## Bulk modulus and density of crystals that contain tantalum

Each row of the table is one of 8 crystals that contain tantalum. The columns hold bulk modulus and density. These were obtained from calculations with MACE-MPA-0 in MACE.

```
crystal,structure,bulk modulus (GPa),density (g/cm³)
Ta2Mo3,Fmmm,281.30,12.9
TaAgRu2,Heusler,220.71,13.0
LaTaSiGeO8,I-4m2,161.64,6.0
TaAl4W,Imma,158.98,8.4
Na2TaAsO6,R-3,149.68,6.0
TaAl12,Im-3,88.76,3.8
TaInSeS,Pmc2_1,47.48,7.3
TaNbSe5,P2/m,5.34,5.4
```

The density and the bulk modulus mostly rise together. Where the density is higher, the bulk modulus is usually higher too. TaInSeS and LaTaSiGeO8 are an example of an exception. Although the density of TaInSeS is higher, at 7.3 g/cm³ against 6.0 g/cm³, its bulk modulus is lower, at 47.48 GPa against 161.64 GPa. Of all crystals in the table, TaAgRu2 has the highest density, with 13.0 g/cm³. TaAl12 has the lowest, with 3.8 g/cm³.